This table reports the lattice parameter a and formation energy of 6 crystals of the NiAs type, calculated with PET-OMAD-S using UPET. No calculation is involved in the mean atomic mass, which follows from the composition given by the formula.

```
crystal   a (Å)  mean atomic mass (u)  formation energy (eV/atom)
ZnS      3.5722                  48.7                       −0.54
CdS      3.8116                  72.2                       −0.50
PtSi     3.7027                 111.6                       −0.62
HgS      3.8377                 116.3                        0.02
BAs      3.2815                  42.9                        0.94
AlCu     3.8094                  45.3                       −0.02
```

There is a general tendency for the lattice parameter a to be larger where the mean atomic mass is higher. An exception is ZnS: its mean atomic mass (48.7 u) is higher than that of AlCu (45.3 u), yet its lattice parameter a, 3.5722 Å, is smaller than that of AlCu (3.8094 Å).